Below are 7 germanium vacancies in crystals that contain sulfur. For each, the defect formation energy and gap between filled and empty levels are given. The values come from r2SCAN calculations in GPAW 26.7.0.

```
crystal	crystal structure	defect	defect formation energy (eV)	gap between filled and empty levels (eV)
MgGeCS	Pmm2	Ge vacancy, cell of 31 atoms	4.74	0.26
RuGeS	Pmn2_1	Ge vacancy, cell of 23 atoms	3.15	0.03
Ge4Se7S	C2	Ge vacancy (next to 4 Se), cell of 35 atoms	2.74	1.76
GeS	–	Ge vacancy, sheet, cell of 31 atoms	1.39	0.38
Ge4SnTe4S	R3m	Ge vacancy (site 1 of 4), cell of 29 atoms	0.54	0.00
Ge4Te3S	Pm	Ge vacancy (next to 1 S and 5 Te), cell of 31 atoms	0.38	0.00
GeSnSeS	R3m	Ge vacancy, cell of 27 atoms	0.28	0.00
```

In most cases a larger gap between filled and empty levels goes with a higher defect formation energy. This is a tendency, not a law. Not every pair fits. For the Ge vacancy in Ge4Se7S the gap between filled and empty levels is 1.76 eV and the defect formation energy is 2.74 eV. For the Ge vacancy in MgGeCS they are 0.26 eV and 4.74 eV. The defect formation energy of the Ge vacancy in Ge4Se7S is lower, although its gap between filled and empty levels is larger. The tendency also fails for the Ge vacancy in GeS compared with the Ge vacancy in RuGeS. The Ge vacancy in GeS has the larger gap between filled and empty levels (0.38 eV against 0.03 eV). Its defect formation energy is nevertheless lower (1.39 eV against 3.15 eV). The defects are neutral. Their energies refer to atoms exchanged with the pure elements.